## Distance to the site's neighbours, maximum atomic spin moment and change in volume per atom computed for cobalt-doped crystals

This entry recorded the distance to the site's neighbours, maximum atomic spin moment and change in volume per atom of 19 cobalt-doped crystals. All values were calculated at the PBEsol level with the unnamed code.

| crystal | crystal structure | defect | mean distance to neighbours (Å) | max. spin moment of an atom (μB) | change in volume (%) |
|---|---|---|---|---|---|
| Sn | diamond | Co-doped, cell of 32 atoms | 2.45 | 0.975 | -2.7 |
| MnPd | CsCl type | Co-doped, cell of 32 atoms | 2.54 | 3.823 | -1.4 |
| NaF | rock salt | Co-doped, cell of 32 atoms | 2.25 | 1.874 | -1.2 |
| MgTe | wurtzite | Co-doped, cell of 48 atoms | 2.57 | 2.167 | -1.1 |
| MnPt8 | I4/mmm | Co-doped, cell of 27 atoms | 2.72 | 3.552 | -0.9 |
| ThRu2 | I4_1/amd | Co-doped, +1% biaxial strain in the (001) plane, cell of 24 atoms | 2.61 | 0.678 | -0.8 |
| CuPd | CsCl type | Co-doped, cell of 32 atoms | 2.52 | 1.983 | -0.7 |
| NbN | NiAs type | Co-doped, cell of 48 atoms | 2.20 | 1.840 | -0.6 |
| MnPt3 | Cu3Au type | Co-doped, cell of 32 atoms | 2.72 | 3.790 | -0.2 |
| BaFeO3 | P6_3/mmc | Co-doped, cell of 30 atoms | 1.89 | 3.449 | -0.2 |
| CuInS2 | P-4m2 | Co-doped, cell of 32 atoms | 2.22 | 1.587 | -0.1 |
| FeGe | P2_13 | Co-doped, cell of 32 atoms | 2.63 | 1.132 | -0.1 |
| CuAu | P4/mmm | Co-doped, cell of 32 atoms | 2.72 | 1.610 | -0.1 |
| MnFeNi6 | Fm-3m | Co-doped, cell of 32 atoms | 2.47 | 3.055 | -0.1 |
| NbCuPd6 | P4/mmm | Co-doped, cell of 32 atoms | 2.72 | 2.190 | 0.0 |
| CuPd7 | Fm-3m | Co-doped, cell of 32 atoms | 2.71 | 2.250 | 0.0 |
| AlGaO3 | R-3 | Co-doped, cell of 40 atoms | 2.02 | 2.793 | 0.1 |
| FeAs2 | Pnnm | Co-doped, cell of 24 atoms | 2.35 | 0.436 | 0.3 |
| LiAlO2 | P4_12_12 | Co-doped, cell of 32 atoms | 1.85 | 2.645 | 1.0 |

No clear relation between the distance to the site's neighbours and the maximum atomic spin moment appeared in this table. The distance to the site's neighbours was almost equal for Co-doped MnPd (2.54 Å) and Co-doped CuPd (2.52 Å), whereas the maximum atomic spin moment was distinctly different (3.823 μB and 1.983 μB).